Results for aluminium-doped crystals: distance to the site's neighbours, maximum gap near the Fermi level and change in volume per atom

For 9 aluminium-doped crystals, the distance to the site's neighbours, maximum gap near the Fermi level and change in volume per atom were calculated with PBE+D3(BJ) in GPAW and are given below.

```
crystal     crystal structure                                                                defect  mean distance to neighbours (Å)  max. gap near the Fermi level (eV)  change in volume (%)
Ga4TeSe3                 P3m1                                            Al-doped, cell of 32 atoms                             2.57                                 0.5                   0.1
WMoSe4                  P-6m2                                            Al-doped, cell of 24 atoms                             2.53                                 0.6                   1.2
Sn2SeS3                    Cm                                            Al-doped, cell of 24 atoms                             2.47                                 0.5                  -4.3
ZrSnS4                   P3m1                                            Al-doped, cell of 24 atoms                             2.45                                 0.5                  -3.6
SnS2                CdI2 type  Al-doped, −1.2% biaxial strain in the (0001) plane, cell of 27 atoms                             2.45                                 1.1                  -3.8
PtSnS4                   P2/m                                            Al-doped, cell of 24 atoms                             2.43                                 0.4                  -4.8
GeP                      C2/m                                            Al-doped, cell of 36 atoms                             2.40                                 0.2                   0.1
Ga8Te3Se4S               P3m1                                            Al-doped, cell of 48 atoms                             2.40                                 0.4                  -0.1
Ga4TeSeS2                P3m1                                            Al-doped, cell of 32 atoms                             2.38                                 0.3                  -0.1
```

The largest maximum gap near the Fermi level belongs to Al-doped SnS2 and the smallest maximum gap near the Fermi level to Al-doped GeP. Crystals with a larger maximum gap near the Fermi level tend to have a larger distance to the site's neighbours as well. Al-doped SnS2 and Al-doped Ga4TeSe3 do not follow this: Al-doped SnS2 has the larger maximum gap near the Fermi level (1.1 eV against 0.5 eV), but its distance to the site's neighbours is smaller (2.45 Å against 2.57 Å). Crystals that contain tin, 4 in total, average 0.6 eV in maximum gap near the Fermi level. The remaining crystals average 0.4 eV.